Mean nearest-neighbour distances across crystals of three elements

We ran LDA calculations in Quantum ESPRESSO 7.5 on 10 crystals of three elements, and the table shows the resulting mean nearest-neighbour distances. Note on the columns: the mean atomic mass follows from the formula alone and does not depend on the calculations.

| crystal | structure | mean nearest-neighbour distance (Å) | mean atomic mass (u) |
|---|---|---|---|
| ZrHfAs4 | Pmn2_1 | 2.683 | 94.90 |
| TaNbSi | P3m1 | 2.522 | 100.65 |
| Y5P2N3 | R-3m | 2.505 | 54.85 |
| Nb4CN3 | Cmm2 | 2.204 | 53.21 |
| HfTiC2 | P3m1 | 2.128 | 62.59 |
| ScAlN2 | Pmmn | 2.059 | 24.99 |
| ZrNbN2 | P3m1 | 2.023 | 53.04 |
| ScGa2N3 | P3m1 | 1.952 | 37.74 |
| Li2CuO2 | C2/c | 1.866 | 21.88 |
| ZnSiN2 | R3m | 1.765 | 30.37 |

ZrHfAs4 shows the largest mean nearest-neighbour distance in this set, 2.683 Å, and ZnSiN2 the smallest, 1.765 Å. As a rule of thumb for this table, a higher mean atomic mass goes along with a larger mean nearest-neighbour distance, though not in every case. ScGa2N3 and ScAlN2 break the pattern: ScGa2N3 has the higher mean atomic mass of the two (37.74 u versus 24.99 u), and still its mean nearest-neighbour distance (1.952 Å) is smaller than that of ScAlN2 (2.059 Å).